# Ionisation energy, band gap and electron affinity of films with (110) faces that contain arsenic

The ionisation energy, band gap and electron affinity in this table were calculated for 9 films with (110) faces that contain arsenic with PBEsol. The calculations were run in Quantum ESPRESSO 7.5.

| crystal | crystal structure | film | ionisation energy (eV) | band gap (eV) | electron affinity (eV) |
|---|---|---|---|---|---|
| BAs(110) | zinc blende | 16.9 Å | 5.09 | 0.217 | 4.9 |
| Ga2SbAs(110) | – | 8 Å, Sb at the surface | 4.41 | 0.444 | 4.0 |
| In2SbAs(110) | – | 9 Å, As at the surface | 4.73 | 0.631 | 4.1 |
| GaB2As3(110) | Cmc2_1 | 5.4 Å | 5.24 | 0.672 | 4.6 |
| Ga5As3P2(110) | – | 10 Å, P at the surface | 5.13 | 0.722 | 4.4 |
| AlAs(110) | – | 14 Å, As at the surface | 5.34 | 0.734 | 4.6 |
| In5As2P3(110) | – | 10 Å, As at the surface | 4.94 | 0.859 | 4.1 |
| GaAs(110) | – | 8 Å, As at the surface | 5.00 | 0.969 | 4.0 |
| In2AsP(110) | – | 8 Å, As at the surface | 4.93 | 1.087 | 3.8 |

In general, the electron affinity tends to be larger where the ionisation energy is higher, though not in every case. For GaAs(110) (ionisation energy 5.00 eV, electron affinity 4.0 eV) and In2SbAs(110) (ionisation energy 4.73 eV, electron affinity 4.1 eV), the tendency fails: the higher ionisation energy belongs to GaAs(110), yet its electron affinity is smaller. Averaged over the 3 crystals that contain indium, the electron affinity is 4.0 eV, compared with 4.4 eV for the rest. BAs(110) shows the largest electron affinity in the table (4.9 eV), while the smallest belongs to In2AsP(110) (3.8 eV).